## Crystals that contain sodium, calculated density and Debye temperature

Logged here are 10 crystals that contain sodium with their density and Debye temperature, computed at the PET-MAD-S 1.6 level using UPET.

```
crystal       structure  density (g/cm³)  elastic Debye temperature (K)
Na3P             I4/mmm              2.0                            351
NaMgP            P4/nmm              2.0                            505
Na3LiGa4S8          P-4              2.8                            247
NaYS2              R-3m              3.2                            379
KNaNiF6           F-43m              3.3                            273
Na2Be2SbAs        P-6m2              3.4                            347
Na2InBr2Cl         P3m1              3.5                            190
NaInICl          P4/mmm              3.6                            140
Na4Ag4Te2SeS       I4mm              5.3                            198
Na2AuSn           F-43m              7.1                            197
```

Of the crystals listed, NaMgP has the highest Debye temperature, at 505 K, whilst NaInICl has the lowest, at 140 K. On the whole, crystals with a higher Debye temperature have a lower density. The tendency is not without exceptions. Na2Be2SbAs goes against this: its Debye temperature is higher than that of Na3LiGa4S8 (347 K against 247 K), yet its density is higher (3.4 g/cm³ against 2.8 g/cm³).

Not all of these crystals need exist outside calculations. Some are purely hypothetical, and these results say nothing about whether they can be made.